# Calculated density, density of states near the Fermi level and mean nearest-neighbour distance for crystals of space group P6_3/mmc that contain cadmium

We used the unnamed code with PBEsol to calculate the density, density of states near the Fermi level and mean nearest-neighbour distance of 6 crystals of space group P6_3/mmc that contain cadmium. The table shows what came out.

```
crystal  density (g/cm³)  DOS within 0.2 eV of the Fermi level (states/eV per atom)  mean nearest-neighbour distance (Å)
CdCuSi             6.879                                                      0.387                               2.5288
CdCuP              6.937                                                      0.279                               2.4801
YCdGe              7.082                                                      0.469                               2.8066
Cd                 8.940                                                      0.297                               2.9971
ThCd3              9.872                                                      0.524                               3.0788
CdWN2             11.972                                                      0.122                               2.1896
```

In general, the mean nearest-neighbour distance and the density of states near the Fermi level go up together, although not in every case. One case that goes against this is Cd compared with CdCuSi. With a mean nearest-neighbour distance of 2.9971 Å against 2.5288 Å, Cd has the larger mean nearest-neighbour distance, but its density of states near the Fermi level of 0.297 states/eV per atom is lower than the 0.387 states/eV per atom of CdCuSi. Of all the crystals in the table, ThCd3 has the highest density of states near the Fermi level (0.524 states/eV per atom) and CdWN2 the lowest (0.122 states/eV per atom).